## Computed degree of spin polarisation near the Fermi level, maximum atomic spin moment and density of states near the Fermi level for crystals that contain cobalt

Listed below are the degree of spin polarisation near the Fermi level, maximum atomic spin moment and density of states near the Fermi level of 8 crystals that contain cobalt, as calculated in VASP with TPSS.

```
crystal     structure  degree of spin polarisation (%)  max. spin moment of an atom (μB)  DOS within 0.2 eV of the Fermi level (states/eV per atom)
TiCoNiIr         Pmmm                             18.6                             1.031                                                       0.75
Mn2CoNi        P4/mmm                             54.9                             3.253                                                       0.71
TaCoNiIr         Pmmm                             57.0                             0.668                                                       0.48
FeCo        CsCl type                             57.9                             2.770                                                       0.66
CoCu             Cmmm                             61.5                             1.653                                                       0.82
FeCoNi4Pt2       Pmmm                             65.8                             3.007                                                       1.02
Co2Pd          P4/mmm                             78.3                             2.052                                                       1.22
Co2Cu          P4/mmm                             82.9                             1.788                                                       1.41
```

Crystals with a higher density of states near the Fermi level tend to have a higher degree of spin polarisation near the Fermi level as well, although the relation is not strict. Compared with TaCoNiIr, TiCoNiIr has the higher density of states near the Fermi level (0.75 states/eV per atom against 0.48 states/eV per atom) and nevertheless the lower degree of spin polarisation near the Fermi level (18.6 % against 57.0 %), contrary to the tendency. The highest density of states near the Fermi level in the table belongs to Co2Cu, at 1.41 states/eV per atom, while the lowest is that of TaCoNiIr, at 0.48 states/eV per atom. Among the 4 crystals that contain nickel, the density of states near the Fermi level averages 0.74 states/eV per atom, whereas the remaining crystals average 1.03 states/eV per atom.